We calculated the band gaps of 8 crystals that contain nitrogen with PW91 in GPAW 26.7.0, and the table summarizes the results. All structures used here were first relaxed with PBE. The mean atomic mass in the table is not a result of the calculations. It follows directly from the formula. As a rule, the band gaps obtained with PW91 come out smaller than those measured.

| crystal | mean atomic mass (u) | band gap (eV) |
|---|---|---|
| YAl2InAs4N8 (Cm) | 42 | 0.00 |
| Li4IN (R-3m) | 28 | 1.75 |
| AlIn5P2N4 (Cm) | 60 | 0.00 |
| GaN (wurtzite) | 42 | 1.80 |
| MgCN2 (R-3m) | 16 | 3.80 |
| YAl2InN4 (Pmm2) | 39 | 0.50 |
| Sc2GaN3 (P-3m1) | 34 | 0.83 |
| AlFeAsN (P3m1) | 43 | 0.00 |

- If we separate out the 4 crystals that contain aluminium, their mean band gap comes to 0.12 eV, against 2.04 eV for the rest.
- Crystals with a higher mean atomic mass mostly have a smaller band gap, though this is a tendency and not a strict rule.
- Compare GaN with Sc2GaN3. Although GaN has the higher mean atomic mass (42 u versus 34 u), its band gap of 1.80 eV is larger than the 0.83 eV of Sc2GaN3.